The following table gives maximum atomic spin moment and surface energy for 17 films with (100) faces. The values were obtained with PBE, as implemented in Quantum ESPRESSO 7.5.

<table>
<tr><th>crystal</th><th>crystal structure</th><th>film</th><th>max. spin moment of an atom (μB)</th><th>surface energy (J/m²)</th></tr>
<tr><td>BaMnCoAs2(100)</td><td>I-4m2</td><td>4.0 Å</td><td>3.3</td><td>0.8</td></tr>
<tr><td>Mn2GaSi(100)</td><td>Pmn2_1</td><td>5.8 Å</td><td>3.2</td><td>1.2</td></tr>
<tr><td>MnPBr(100)</td><td>Pca2_1</td><td>5.8 Å</td><td>3.0</td><td>0.0</td></tr>
<tr><td>FeCoNi(100)</td><td>Imm2</td><td>6.2 Å</td><td>2.9</td><td>2.3</td></tr>
<tr><td>FeNi4(100)</td><td>C2/m</td><td>10.8 Å</td><td>2.9</td><td>2.3</td></tr>
<tr><td>FeNi(100)</td><td>C2/m</td><td>8.2 Å</td><td>2.9</td><td>2.0</td></tr>
<tr><td>FeNi6(100)</td><td>C2/m</td><td>12.4 Å</td><td>2.8</td><td>2.2</td></tr>
<tr><td>MnP(100)</td><td>Pnma</td><td>7.8 Å</td><td>2.4</td><td>2.4</td></tr>
<tr><td>LiFeAs(100)</td><td>P4/nmm</td><td>7.6 Å</td><td>2.1</td><td>1.1</td></tr>
<tr><td>CoNiPd(100)</td><td>I4mm</td><td>3.9 Å</td><td>2.0</td><td>2.0</td></tr>
<tr><td>Co6Pd(100)</td><td>C2/m</td><td>8.4 Å</td><td>2.0</td><td>2.1</td></tr>
<tr><td>CoCu(100)</td><td>C2/m</td><td>16.5 Å</td><td>1.8</td><td>1.5</td></tr>
<tr><td>Al2CoCuRu2(100)</td><td>Cmmm</td><td>8.2 Å</td><td>1.5</td><td>2.1</td></tr>
<tr><td>VCoCu(100)</td><td>I4mm</td><td>4.5 Å</td><td>1.3</td><td>2.5</td></tr>
<tr><td>NiPd(100)</td><td>C2/m</td><td>17.4 Å</td><td>0.9</td><td>1.5</td></tr>
<tr><td>Ni2Au(100)</td><td>C2/m</td><td>19.6 Å</td><td>0.7</td><td>0.9</td></tr>
<tr><td>TiTaO4(100)</td><td>I-4m2</td><td>3.9 Å</td><td>0.2</td><td>0.6</td></tr>
</table>

In this table, the surface energy and the maximum atomic spin moment show no clear relation. Among these crystals, the maximum atomic spin moment is largest for BaMnCoAs2(100), at 3.3 μB, and smallest for TiTaO4(100), at 0.2 μB.